This page collects 6 point defects in crystals that contain bromine together with their gap between filled and empty levels, maximum shift of a host atom and outward shift of the neighbours, which we calculated with r2SCAN+D3(BJ) using VASP 6.6.1.

| crystal | crystal structure | defect | gap between filled and empty levels (eV) | max. shift of a host atom (Å) | mean outward shift of neighbours (Å) |
|---|---|---|---|---|---|
| BiBrO | P4/nmm | Bi vacancy, cell of 23 atoms | 0.0 | 0.246 | 0.24 |
| ZrBrN | Pmmn | N vacancy, cell of 23 atoms | 0.0 | 0.107 | 0.06 |
| NaBiAsBr | R3m | Br vacancy, cell of 27 atoms | 0.0 | 0.171 | 0.13 |
| H6C6Br3N | P2_1/m | C vacancy (site 6 of 6), cell of 31 atoms | 0.7 | 0.929 | -0.71 |
| BiSBr | Pnma | S vacancy, cell of 23 atoms | 1.8 | 0.464 | -0.18 |
| BeBr2 | Ibam | Br vacancy, cell of 29 atoms | 2.2 | 0.344 | 0.01 |

As a rule of thumb for this table, a larger outward shift of the neighbours goes along with a smaller maximum shift of a host atom, though not in every case. One exception to this is the Bi vacancy in BiBrO, which has a larger outward shift of the neighbours than the N vacancy in ZrBrN (0.24 Å against 0.06 Å), yet its maximum shift of a host atom of 0.246 Å is larger than the 0.107 Å of the N vacancy in ZrBrN. Of all the crystals in the table, the C vacancy in H6C6Br3N has the largest maximum shift of a host atom at 0.929 Å, while the N vacancy in ZrBrN has the smallest at 0.107 Å.